The following table summarises the defect formation energy, maximum shift of a host atom and outward shift of the neighbours obtained so far for 14 point defects in crystals that contain arsenic. Every value comes from a calculation with PET-OMat-S+D3(BJ), run in UPET.

```
crystal      crystal structure                                                                                       defect  defect formation energy (eV)  max. shift of a host atom (Å)  mean outward shift of neighbours (Å)
In5SbAs2P2                 R3m                                             P-on-As antisite (site 2 of 2), cell of 30 atoms                        −0.010                           0.07                                −0.068
GaAlAs2                     C2                                            Ga-on-Al antisite (site 1 of 2), cell of 36 atoms                         0.238                           0.01                                 0.008
LiMgAs            half-Heusler                                                          Mg-on-Li antisite, cell of 48 atoms                         0.545                           0.07                                −0.010
K4ZnAs2                   R-3m                                                          As-on-Zn antisite, cell of 28 atoms                         0.624                           0.40                                −0.162
Al2SbAs                  P-4m2                                                          Sb-on-As antisite, cell of 32 atoms                         0.631                           0.15                                 0.153
AgHgAsS3                    Cc                                    S vacancy (next to 2 Ag, 1 As and 1 Hg), cell of 35 atoms                         1.770                           1.07                                −0.318
Ca2Mg4Bi3As               P3m1                                            Mg-on-Ca antisite (6-fold site), cell of 30 atoms                         1.869                           0.11                                −0.103
Ga3As2P                   P3m1  Ga-on-As antisite (site 1 of 2), +0.5% biaxial strain in the (0001) plane, cell of 24 atoms                         1.918                           0.05                                 0.005
BAs                zinc blende                                                           B-on-As antisite, cell of 54 atoms                         2.018                           0.25                                −0.246
AlGaInAs3                   Cm                                            In-on-As antisite (site 3 of 6), cell of 24 atoms                         2.036                           0.21                                 0.125
Al2InAsP2                 P3m1                                   As-on-Al antisite (next to 3 As and 1 P), cell of 54 atoms                         2.182                           0.13                                 0.111
ZnSiAs2                  I-42d                          Si vacancy, −1% biaxial strain in the (001) plane, cell of 31 atoms                         2.892                           0.43                                −0.416
Ga5As3P2                  Imm2                                                   As vacancy (site 1 of 2), cell of 29 atoms                         3.036                           0.54                                −0.228
Al4In3As7                  R3m                                                   As vacancy (site 4 of 7), cell of 41 atoms                         3.250                           0.96                                −0.206
```

There is a general tendency for the maximum shift of a host atom to be smaller where the outward shift of the neighbours is larger, even if not every crystal follows it. This tendency does not hold everywhere. The In-on-As antisite in AlGaInAs3 has a larger outward shift of the neighbours than the P-on-As antisite in In5SbAs2P2 (0.125 Å against −0.068 Å), yet its maximum shift of a host atom of 0.21 Å is larger than the 0.07 Å of the P-on-As antisite in In5SbAs2P2.

The Sb-on-As antisite in Al2SbAs and the Ga-on-As antisite in Ga3As2P form a further exception: the Sb-on-As antisite in Al2SbAs has the larger outward shift of the neighbours of the two (0.153 Å against 0.005 Å), yet its maximum shift of a host atom of 0.15 Å is larger than the 0.05 Å of the Ga-on-As antisite in Ga3As2P. If we group together the 5 crystals that contain aluminium, their mean outward shift of the neighbours comes to 0.038 Å, while the other crystals average −0.172 Å.

The defects are taken to be neutral, and the energies quoted assume that atoms are exchanged with the pure elements.